## Calculated mean nearest-neighbour distance and work function of films that contain aluminium

We calculated the mean nearest-neighbour distance and work function of 7 films that contain aluminium with PBEsol. The calculations were run in GPAW. The results are in the table.

```
crystal          crystal structure                     film  mean nearest-neighbour distance (Å)  work function (eV)
Al5As3N2(11-20)                  –    9 Å, N at the surface                               2.2050               5.822
Al4CuRh(100)                  I422                    6.0 Å                               2.4630               4.352
AlPt(001)                    P2_13                    9.7 Å                               2.5427               4.557
AlPd(110)                CsCl type                    8.6 Å                               2.5770               4.805
Ti5Al3Rh2(110)                   –  10 Å, Rh at the surface                               2.6704               4.024
Al4Ga5In(10-10)                  –   8 Å, In at the surface                               2.7910               4.017
Y2Al3In3(111)                    –  10 Å, Al at the surface                               3.0179               3.865
```

In most cases, a larger work function goes with a smaller mean nearest-neighbour distance. There may be exceptions. AlPd(110) and Al4CuRh(100) go against this trend. The work function of AlPd(110) is larger (4.805 eV against 4.352 eV). But its mean nearest-neighbour distance is larger (2.5770 Å against 2.4630 Å). Of all the crystals, Al5As3N2(11-20) has the largest work function (5.822 eV). Y2Al3In3(111) has the smallest work function (3.865 eV).